Calculated band gaps for crystals that contain tellurium

We ran CAM-B3LYP calculations in VASP on 9 crystals that contain tellurium, and what you see in the table are the resulting band gaps. Before these calculations, the crystal structures had already been relaxed with r2SCAN. The mean atomic mass isn't something we calculated. It follows directly from the formula.

| crystal | mean atomic mass (u) | band gap (eV) |
|---|---|---|
| AlInCuAuTe4 (I-4) | 114 | 3.49 |
| AlIn3Cu2Au2Te8 (C2) | 120 | 3.14 |
| In2CuAuTe4 (I-4) | 125 | 2.85 |
| CdHg5Te6 (P31m) | 157 | 2.43 |
| CdTe (wurtzite) | 120 | 3.95 |
| ZnTe (zinc blende) | 96 | 4.74 |
| Al3InCu2Au2Te8 (C2) | 109 | 3.84 |
| HgTe (wurtzite) | 164 | 2.14 |
| Al4CdAs4Te (R3m) | 65 | 5.04 |

For band gap, the two ends are Al4CdAs4Te at 5.04 eV and HgTe at 2.14 eV. Now compare band gap with mean atomic mass: crystals with a larger band gap mostly have a lower mean atomic mass. If you compare CdTe with AlInCuAuTe4, it goes against the trend. CdTe has the larger band gap (3.95 eV against 3.49 eV), and still its mean atomic mass (120 u) is higher than that of AlInCuAuTe4 (114 u).

So a word of caution: whether every crystal here can be made is not something these calculations show, and a few are known only on paper.